**Maximum shift of a host atom, density of states near the Fermi level and defect formation energy of point defects in crystals that contain gold**

Below are maximum shift of a host atom, density of states near the Fermi level and defect formation energy for 7 point defects in crystals that contain gold. All values come from PBEsol calculations run in GPAW.

```
crystal     crystal structure                                                                   defect  max. shift of a host atom (Å)  DOS within 0.4 eV of the Fermi level (states/eV per atom)  defect formation energy (eV)
CoAu3              Cu3Au type                                             Co vacancy, cell of 31 atoms                          0.010                                                      1.050                          -0.7
CdAu                     R-3m                                             Cd vacancy, cell of 31 atoms                          0.101                                                      0.295                           0.4
Al2Au                  I4/mcm                                             Al vacancy, cell of 23 atoms                          0.612                                                      0.362                           0.8
Li4GaAu2As                R3m  Au-on-Li antisite (next to 3 As, 4 Au, 3 Ga and 4 Li), cell of 32 atoms                          0.278                                                      0.237                           0.9
MnAuSn           half-Heusler                                             Au vacancy, cell of 23 atoms                          0.259                                                      0.363                           1.6
Ga2InAu2             P6_3/mmc                                         B interstitial, cell of 31 atoms                          0.691                                                      0.311                           2.4
Au                        fcc                                        Au interstitial, cell of 28 atoms                          0.410                                                      0.296                           6.0
```

A higher defect formation energy tends to come with a larger maximum shift of a host atom. The trend does not always hold. The Au vacancy in MnAuSn has a higher defect formation energy than the Al vacancy in Al2Au (1.6 eV against 0.8 eV), yet its maximum shift of a host atom is smaller: 0.259 Å compared with 0.612 Å. The Au interstitial in Au has the highest defect formation energy in the table (6.0 eV), and the Co vacancy in CoAu3 has the lowest defect formation energy (-0.7 eV).